Point defects in crystals that contain nitrogen: distance to the site's neighbours and maximum gap near the Fermi level

The table lists distance to the site's neighbours and maximum gap near the Fermi level for 13 point defects in crystals that contain nitrogen, calculated with PBEsol in the unnamed plane-wave code.

| crystal | crystal structure | defect | mean distance to neighbours (Å) | max. gap near the Fermi level (eV) |
|---|---|---|---|---|
| MnSiN2 | Pna2_1 | Ga-doped, cell of 32 atoms | 1.9172 | 1.154 |
| Hf3N2O3 | Cmcm | Y-doped, cell of 32 atoms | 2.2424 | 3.297 |
| CuPN2 | I-42d | 10% Mo | 1.9283 | 0.558 |
| Si5GeN8 | I-4 | Bi-doped, cell of 56 atoms | 2.1681 | 1.905 |
| Si2Ge3SnN8 | Pm | B-doped, cell of 28 atoms | 1.5884 | 2.261 |
| Al5In3N8 | Pm | Ge-doped, cell of 32 atoms | 1.9154 | 1.407 |
| ZnAlNO | Pca2_1 | As-doped, cell of 32 atoms | 2.2969 | 1.408 |
| ZnSiN2 | Pna2_1 | Sb-doped, cell of 32 atoms | 2.0621 | 2.034 |
| Ge3N4 | P31c | V-doped, cell of 28 atoms | 1.8498 | 1.636 |
| CuBC4N4 | P-43m | As-doped, cell of 40 atoms | 1.6486 | 2.703 |
| MgSiN2 | Pna2_1 | Ge-doped, cell of 32 atoms | 2.2255 | 1.860 |
| MgGeN2 | R-3m | S-doped, cell of 28 atoms | 2.3450 | 1.675 |
| Mg2PN3 | Cmc2_1 | Na-doped, cell of 48 atoms | 2.2749 | 3.519 |

Distance to the site's neighbours ranges from 1.5884 Å for B-doped Si2Ge3SnN8 to 2.3450 Å for S-doped MgGeN2. No clear trend links the distance to the site's neighbours to the maximum gap near the Fermi level in these crystals. The distance to the site's neighbours barely separates Y-doped Hf3N2O3 from Ge-doped MgSiN2 (2.2424 Å, 2.2255 Å). The maximum gap near the Fermi level does: 3.297 eV for Y-doped Hf3N2O3, 1.860 eV for Ge-doped MgSiN2. Mean distance to the site's neighbours: 2.2818 Å for the 3 crystals that contain magnesium, 1.9617 Å for the rest.